### Calculated minimum direct gaps for crystals that contain zinc

The following minimum direct gaps of 7 crystals that contain zinc were calculated with VASP at the AM05 level. Before these calculations, all structures had been relaxed with PBEsol. Mean atomic masses are taken from the formulas, not from the calculations.

| crystal | structure | minimum direct gap (eV) | mean atomic mass (u) |
|---|---|---|---|
| K3ZnH5 | I4/mcm | 3.65 | 21 |
| ZnN2O6 | Pa-3 | 3.47 | 21 |
| Mg3Zn2O5 | R-3m | 2.42 | 28 |
| Zn2GeSnO6 | R3 | 1.48 | 42 |
| Cu2ZnSnS4 | I-4 | 0.21 | 55 |
| ZnCdSeS | P3m1 | 1.25 | 72 |
| Zn4PbTe5 | R3m | 1.23 | 111 |

The minimum direct gaps span 0.21 eV (Cu2ZnSnS4) to 3.65 eV (K3ZnH5). Where the minimum direct gap is larger, the mean atomic mass is mostly lower. ZnCdSeS and Cu2ZnSnS4 go against this tendency: ZnCdSeS has the larger minimum direct gap (1.25 eV against 0.21 eV), yet its mean atomic mass is higher (72 u against 55 u). The minimum direct gap barely separates ZnCdSeS (1.25 eV) from Zn4PbTe5 (1.23 eV). The mean atomic mass does: 72 u against 111 u.